### Volume per atom and formation energy of crystals that contain copper

Calculations with PBEsol, run in VASP, supplied the volume per atom and formation energy of the 14 crystals that contain copper collected in the table below.

```
crystal	volume per atom (Å³)	formation energy (eV/atom)
Cs2InCuCl6 (Fm-3m)	25.8	-1.412
CsCuBr3 (P6_3/mmc)	28.7	-1.033
CaCu2SiSeS3 (Cm)	19.9	-0.842
CdCuO2 (P2_1/m)	12.8	-0.785
ZrCu2P2 (P-3m1)	15.0	-0.728
ScGaCu2Se4 (I-4)	22.6	-0.688
Al2Ni5Cu (I4/mmm)	11.0	-0.434
Al2CuAu (P2_1/m)	15.4	-0.268
Cu5Pd4Sn3 (P3m1)	14.8	-0.264
CaZnCu4 (P-6m2)	15.0	-0.140
Ga6CuRu (P-6m2)	15.6	-0.077
Cu5Ag4Sn2Sb (Cm)	16.0	0.066
CuRh (R-3m)	12.6	0.080
Cs3RbCuIrC4 (P3m1)	27.3	0.220
```

Knowing the volume per atom of a crystal here says little about its formation energy, as the two do not follow each other in any clear way.